# Computed band gap and effective hole mass across crystals of space group P-43m

All 12 crystals of space group P-43m in the table were run with PBE in FLEUR MaX-R8.1, and the columns give band gap and effective hole mass. The crystal structures had been relaxed with PBEsol before these calculations.

| crystal | band gap (eV) | hole mass (mₑ) |
|---|---|---|
| Li3NbS4 | 2.83 | 2.048 |
| Li4SO | 2.76 | 1.711 |
| ScB3N4 | 2.91 | 1.605 |
| Al3BN4 | 3.37 | 0.770 |
| GaAl3N4 | 3.44 | 0.630 |
| Si3SnC4 | 1.76 | 0.601 |
| Si3C5 | 1.35 | 0.486 |
| Zn4SeS3 | 1.93 | 0.335 |
| NaSrIn3P4 | 0.41 | 0.209 |
| SrLiIn3P4 | 0.49 | 0.201 |
| Al4Sb3As | 0.80 | 0.183 |
| Si5Sn3 | 0.47 | 0.156 |

GaAl3N4 has the largest band gap here (3.44 eV), and NaSrIn3P4 the smallest (0.41 eV). There is a tendency for effective hole mass and band gap to rise together: where the effective hole mass is larger, the band gap is usually larger too. Li3NbS4 goes against this: its effective hole mass is larger than that of GaAl3N4 (2.048 mₑ against 0.630 mₑ), yet its band gap is smaller, 2.83 eV against 3.44 eV.